### Summary of elastic constant C12, transverse speed of sound and longitudinal speed of sound for crystals of two elements

The following table gives elastic constant C12, transverse speed of sound and longitudinal speed of sound for 14 crystals of two elements. These are calculated values, obtained with the unnamed plane-wave code at the PBEsol level.

| crystal | structure | C12 (GPa) | transverse speed of sound (km/s) | longitudinal speed of sound (km/s) |
|---|---|---|---|---|
| CdTe | R3m | 33.77 | 1.543 | 3.200 |
| AgPt7 | Fm-3m | 225.32 | 2.017 | 4.311 |
| LiGa | Fd-3m | 37.28 | 2.696 | 4.545 |
| SrPd5 | P6/mmm | 86.56 | 2.456 | 4.661 |
| Ti3W5 | Im-3m | 189.83 | 2.127 | 4.739 |
| Gd2O3 | P-4m2 | 98.03 | 2.462 | 4.782 |
| Nb8Ru | I4/mmm | 141.28 | 2.526 | 5.513 |
| RuW | WC type | 278.80 | 2.852 | 5.556 |
| AgMo3 | Cu3Au type | 215.18 | 3.026 | 5.927 |
| TaC | WC type | 185.61 | 3.212 | 5.972 |
| Cr2Ga | I4/mmm | 149.43 | 3.648 | 6.650 |
| AlRu | NiAs type | 115.44 | 3.735 | 6.734 |
| NbAl3 | I4/mmm | 100.98 | 4.893 | 7.803 |
| NbO | Pm-3m | 102.71 | 4.685 | 8.069 |

At the top of the range for elastic constant C12 is RuW, with 278.80 GPa. At the bottom is CdTe, with 33.77 GPa. The elastic constant C12 shows no clear dependence on the longitudinal speed of sound in these results.